Outward shift of the neighbours, defect formation energy and maximum shift of a host atom of point defects in crystals that contain aluminium

Listed here are 12 point defects in crystals that contain aluminium, each with its outward shift of the neighbours, defect formation energy and maximum shift of a host atom as calculated in VASP at the PBEsol level.

```
crystal    crystal structure                                                      defect  mean outward shift of neighbours (Å)  defect formation energy (eV)  max. shift of a host atom (Å)
MgZnAl4O8              F-43m                         Zn-on-Al antisite, cell of 28 atoms                                  0.11                          6.05                            0.1
HfAlNi                 P-62m                  Ni vacancy (9-fold site), cell of 26 atoms                                 −0.01                          2.56                            0.1
AlGaSbAs                  Pm                  Al vacancy (site 2 of 4), cell of 31 atoms                                 −0.33                          1.95                            0.4
Al                  P6_3/mmc                  Al vacancy (site 2 of 2), cell of 47 atoms                                 −0.05                          0.68                            0.1
AlGaIn2O6              P-6m2                                In vacancy, cell of 29 atoms                                  0.25                          8.93                            0.3
Al5Ni2                  C2/m                         Al-on-Ni antisite, cell of 28 atoms                                  0.03                          2.13                            0.3
AlGaPN                  P3m1                          Ga-on-N antisite, cell of 36 atoms                                  0.28                          2.85                            0.3
Al2CuSiN4              P-6m2                         Al-on-Cu antisite, cell of 32 atoms                                 −0.05                         −3.99                            0.5
Zr5Al2C3                R-3m                                Al vacancy, cell of 29 atoms                                  0.00                          2.65                            0.1
TiNbAl6                 C2/m  Al vacancy (next to 8 Al, 2 Nb and 2 Ti), cell of 23 atoms                                 −0.02                          2.54                            0.1
AlBiO3                   R3c                         Al-on-Bi antisite, cell of 40 atoms                                 −0.25                         −2.09                            0.4
MgAl2Cu                 Cmcm                                Cu vacancy, cell of 31 atoms                                 −0.03                          1.29                            0.1
```

The highest defect formation energy in the table belongs to the In vacancy in AlGaIn2O6 (8.93 eV), and the lowest to the Al-on-Cu antisite in Al2CuSiN4 (−3.99 eV). Sorting the table by defect formation energy shows the outward shift of the neighbours mostly rising with it, so crystals with a higher defect formation energy usually have a larger outward shift of the neighbours. The Al vacancy in AlGaSbAs and the Al-on-Cu antisite in Al2CuSiN4 break the pattern: the Al vacancy in AlGaSbAs has the higher defect formation energy of the two (1.95 eV versus −3.99 eV), and still its outward shift of the neighbours (−0.33 Å) is smaller than that of the Al-on-Cu antisite in Al2CuSiN4 (−0.05 Å). Likewise, the Ni vacancy in HfAlNi has a higher defect formation energy than the Al-on-Ni antisite in Al5Ni2, with 2.56 eV against 2.13 eV, and still its outward shift of the neighbours of −0.01 Å is smaller than the 0.03 Å found for the Al-on-Ni antisite in Al5Ni2. Averaged over the 3 crystals that contain gallium, the defect formation energy is 4.58 eV, compared with 1.31 eV for the rest.